Below are 13 point defects in crystals that contain zirconium with their defect formation energy, maximum shift of a host atom and outward shift of the neighbours. All values come from PET-OMat-S+D3(BJ) calculations run in UPET.

```
crystal     crystal structure                                                                           defect  defect formation energy (eV)  max. shift of a host atom (Å)  mean outward shift of neighbours (Å)
ZrBeSi                   Cmcm  Be-on-Si antisite, +0.75% biaxial strain in the (10-10) plane, cell of 24 atoms                         1.586                           0.07                                 -0.07
BaZrO3       cubic perovskite                                              Zr-on-Ba antisite, cell of 40 atoms                         3.389                           0.46                                 -0.04
ZrO2                     Pbcn                                                      O vacancy, cell of 23 atoms                         1.349                           0.10                                 -0.03
ZrSnSeS3                 P3m1                                               S-on-Se antisite, cell of 24 atoms                        -0.492                           0.03                                 -0.03
Mg4ZrHfO8                C2/m                                Hf-on-Mg antisite (6-fold site), cell of 28 atoms                         1.272                           0.12                                  0.01
ZrHfSe2S2               P-3m1                                              Zr-on-Hf antisite, cell of 24 atoms                         0.007                           0.02                                  0.02
ZrSiS                  P4/nmm                                               S-on-Si antisite, cell of 24 atoms                         0.069                           0.07                                  0.02
ZrBrN                    Pmmn                                                      N vacancy, cell of 23 atoms                         3.648                           0.07                                  0.05
Zr2TiSe4S2               P3m1                              Zr vacancy (next to 3 S and 3 Se), cell of 35 atoms                         6.493                           0.99                                  0.15
ZrHfSeS3                 P3m1                                                     Hf vacancy, cell of 23 atoms                         6.499                           1.07                                  0.17
Zr2HfSe3S3               P3m1                                       Zr vacancy (site 1 of 2), cell of 35 atoms                         6.490                           1.01                                  0.17
ZrS2                CdI2 type            S vacancy, −4.5% biaxial strain in the (0001) plane, cell of 26 atoms                         2.921                           0.23                                  0.22
ZrHfS4                  P-3m1                                        S vacancy (site 4 of 4), cell of 35 atoms                         3.730                           0.25                                  0.24
```

At the two ends of the maximum shift of a host atom range are the Hf vacancy in ZrHfSeS3, with 1.07 Å, and the Zr-on-Hf antisite in ZrHfSe2S2, with 0.02 Å. Crystals with a higher defect formation energy mostly have a larger maximum shift of a host atom as well. The N vacancy in ZrBrN and the Hf-on-Mg antisite in Mg4ZrHfO8 break the pattern. The N vacancy in ZrBrN has the higher defect formation energy, 3.648 eV to 1.272 eV, but its maximum shift of a host atom is smaller, 0.07 Å to 0.12 Å. The mean maximum shift of a host atom is 0.62 Å for the 5 crystals that contain selenium and 0.17 Å for all others. All defects are treated as neutral. Defect energies refer to exchange of atoms with the pure elements.